A table of formation energy and volume per atom for crystals of space group Imm2

The following table collects formation energy and volume per atom for 19 crystals of space group Imm2. These are calculated values, obtained with PBEsol using VASP.

```
crystal	formation energy (eV/atom)	volume per atom (Å³)
SnPb2TeS2	-0.4122	27.7
SnPb2SeS2	-0.5060	25.9
GaIn2As2P	-0.2277	25.3
Al2In5As6N	-0.1583	24.5
GaSb2As3	0.0061	23.4
SrEuSiGe3	-0.5452	22.9
NaLiAu2Ge2	-0.3292	18.7
In2B3As5	0.1498	18.4
Ag3Sn	-0.0101	18.3
In4AgAu3O8	-1.0588	14.7
PtRh3	0.0511	13.9
V2SeS	-0.7790	13.9
Co3Pd	0.0822	11.6
Si4SnC5	-0.0146	11.3
Si2GeSn3N8	-0.2620	11.0
TaNbMoC3	-0.4127	10.7
Ta3WMoC5	-0.3458	10.7
HfWSiGeO8	-2.4420	10.2
Si2Ge3SnN8	-0.4267	9.9
```

Knowing the formation energy of a crystal here tells us little about its volume per atom. Of all the crystals listed, In2B3As5 has the highest formation energy, at 0.1498 eV/atom. The lowest formation energy belongs to HfWSiGeO8, at -2.4420 eV/atom.